# Crystals of space group P4/mmm that contain arsenic and their density, mean nearest-neighbour distance and formation energy

The table below lists the density, mean nearest-neighbour distance and formation energy of 12 crystals of space group P4/mmm that contain arsenic, all calculated at the r2SCAN level with GPAW 26.7.0.

| crystal | density (g/cm³) | mean nearest-neighbour distance (Å) | formation energy (eV/atom) |
|---|---|---|---|
| CsHg4As3 | 8.4 | 2.91 | -0.056 |
| BaPd2As2 | 7.4 | 2.75 | -0.842 |
| In2AsP | 6.4 | 2.79 | -0.125 |
| CsCu4As3 | 6.1 | 2.56 | -0.155 |
| RbZn4As3 | 5.3 | 2.65 | -0.397 |
| LiAsSe2 | 5.1 | 2.65 | -0.499 |
| KZn4As3 | 5.0 | 2.64 | -0.387 |
| Sr2AsF | 4.3 | 2.70 | -2.381 |
| SrCaAsBr | 4.0 | 3.06 | -1.770 |
| Sr2CaAsBr3 | 3.8 | 3.05 | -2.157 |
| SrCa2AsBr3 | 3.6 | 3.01 | -2.132 |
| Li6SbAs | 3.1 | 2.73 | -0.741 |

A higher density tends to accompany a higher formation energy in this table. The tendency does not hold for BaPd2As2 and KZn4As3. Although the density of BaPd2As2 is higher (7.4 g/cm³ as against 5.0 g/cm³), its formation energy of -0.842 eV/atom is lower than the -0.387 eV/atom of KZn4As3. For the other crystals the mean formation energy is -0.400 eV/atom, while for the 4 that contain strontium it is -2.110 eV/atom. No crystal in the table exceeds CsHg4As3 in formation energy (-0.056 eV/atom), and none falls below Sr2AsF (-2.381 eV/atom).